This table holds calculated minimum direct gaps for 18 crystals of space group P3m1. The method was GLLB-SC, and the program was GPAW. Relaxation of the structures preceded these runs and used PBEsol. The column of mean atomic mass needs no calculation. The formula fixes it.

```
crystal      mean atomic mass (u)  minimum direct gap (eV)
AlB3N4                       14.4                      7.2
AlGaB2N4                     21.8                      4.4
GaAl3N4                      25.8                      5.3
ScAl2GaN4                    28.1                      5.1
Al2InN3                      35.1                      2.4
Zn3CdO4                      46.6                      1.4
Ca2AsCl                      47.6                      3.7
AlIn2N3                      49.8                      1.1
AlGa2AsP2                    50.5                      2.4
Zn3CdS4                      54.6                      3.0
Mg2Zn2Se3S                   56.0                      3.3
Zn3HgS4                      65.6                      2.0
AlTlAsP                      84.3                      0.6
MgCdTeSe                     85.8                      1.8
Cd2PI                        95.7                      0.8
GeSn2Te2S                    99.6                      0.3
Mg2Zn3HgTe6                 100.9                      1.2
YCuTe2                      101.9                      1.9
```

Of all entries, AlB3N4 shows the largest minimum direct gap, 7.2 eV. At the other end is GeSn2Te2S, with 0.3 eV. A higher mean atomic mass usually goes with a smaller minimum direct gap in this table. Not all pairs follow the trend. Mg2Zn2Se3S has a higher mean atomic mass than Zn3CdO4 (56.0 u vs. 46.6 u). Its minimum direct gap is larger, though: 3.3 eV vs. 1.4 eV. Mean minimum direct gap: 4.2 eV for the 6 crystals that contain nitrogen, 1.9 eV for the others.